Young's modulus and volume per atom of crystals that contain selenium

For 10 crystals that contain selenium, the Young's modulus and volume per atom were calculated with Stillinger-Weber, using LAMMPS, and the results are collected in the following table.

| crystal | structure | Young's modulus (GPa) | volume per atom (Å³) |
|---|---|---|---|
| ZnCd3SeS3 | Pm | 97.46 | 24.288 |
| Zn6Te3SeS2 | P31m | 93.37 | 24.720 |
| Zn4Cd2TeSe2S3 | Cm | 86.77 | 23.775 |
| Zn2CdSe3 | P3m1 | 76.92 | 24.301 |
| CdHgSeS | I-4m2 | 72.66 | 26.410 |
| CdHgSeS | Ima2 | 72.63 | 26.407 |
| Zn3Cd2Te3Se2 | Cm | 66.78 | 28.035 |
| Cd4HgTe2Se3 | Cm | 60.65 | 30.143 |
| Hg7Se6S | Imm2 | 52.14 | 27.690 |
| Hg4TeSeS2 | P3m1 | 48.56 | 27.730 |

A higher Young's modulus is, for the most part, accompanied by a smaller volume per atom. Zn3Cd2Te3Se2 departs from this trend. Its Young's modulus is higher than that of Hg7Se6S (66.78 GPa against 52.14 GPa), yet its volume per atom is larger (28.035 Å³ against 27.690 Å³). Another such case is that of Cd4HgTe2Se3 and Hg4TeSeS2. The Young's modulus of Cd4HgTe2Se3, 60.65 GPa, is higher than that of Hg4TeSeS2, 48.56 GPa, whereas the volume per atom of Cd4HgTe2Se3 (30.143 Å³) is larger than that of Hg4TeSeS2 (27.730 Å³). Of the crystals in the table, 5 contain zinc. Their mean Young's modulus is 84.26 GPa, while that of the remaining crystals is 61.33 GPa.